For 6 crystals of three elements, the density and band gap were calculated with PBEsol using GPAW and are given below.

| crystal | structure | density (g/cm³) | band gap (eV) |
|---|---|---|---|
| Au2PCl | R3m | 8.8 | 0.0 |
| TaVSi2 | Pmmm | 8.5 | 0.0 |
| Tl3SbS3 | R3m | 7.4 | 1.1 |
| Si5Ge6Pb | P-4m2 | 4.8 | 0.0 |
| AlGa5P6 | P3m1 | 3.8 | 1.5 |
| Mg8Te7Se | Pmm2 | 3.7 | 2.1 |

As a tendency, the band gap is smaller for the crystals with a higher density. Tl3SbS3 does not follow this tendency: its density is higher than that of Si5Ge6Pb (7.4 g/cm³ compared with 4.8 g/cm³), yet its band gap is larger (1.1 eV compared with 0.0 eV).

Compared with measurement, PBEsol usually gives band gaps that are too small.